## Point defects in crystals that contain mercury compared by distance to the site's neighbours and change in volume per atom

Here we look at 11 point defects in crystals that contain mercury. For each one, the distance to the site's neighbours and change in volume per atom were computed with PBE, using CP2K, and the results are collected in the table.

| crystal | crystal structure | defect | mean distance to neighbours (Å) | change in volume (%) |
|---|---|---|---|---|
| RbHg4As3 | P4/mmm | 8.33% Se | 2.45 | 3.6 |
| HgCdSe2 | Pmn2_1 | 12.5% Bi | 2.88 | 3.3 |
| HgZnTe2 | R3m | In-doped, cell of 28 atoms | 2.95 | 2.4 |
| Hg2PI | R3m | 25% Se | 2.78 | 1.7 |
| CdHgTeS | Pmm2 | I-doped, cell of 32 atoms | 3.18 | 1.7 |
| Zn3Hg3TeSe5 | P3m1 | 6.67% Bi | 2.85 | 0.9 |
| CdHgS2 | Cm | 12.5% Mn, +0.8% biaxial strain in the (10-10) plane | 2.43 | -0.8 |
| Hg5Te3Se2 | Imm2 | 10% Al | 2.58 | -0.8 |
| KHgSb | P-6m2 | Ag-doped, cell of 24 atoms | 2.75 | -1.1 |
| CdHg3Te4 | P-43m | Li-doped, cell of 32 atoms | 2.77 | -1.4 |
| ZnHg2Te3 | C2 | In-doped, cell of 24 atoms | 2.94 | -1.5 |

Plotting distance to the site's neighbours against change in volume per atom for these crystals would give no clear trend. Scanning the change in volume per atom column, you will find the largest value for RbHg4As3 with 8.33% Se, at 3.6 %, and the smallest for In-doped ZnHg2Te3, at -1.5 %.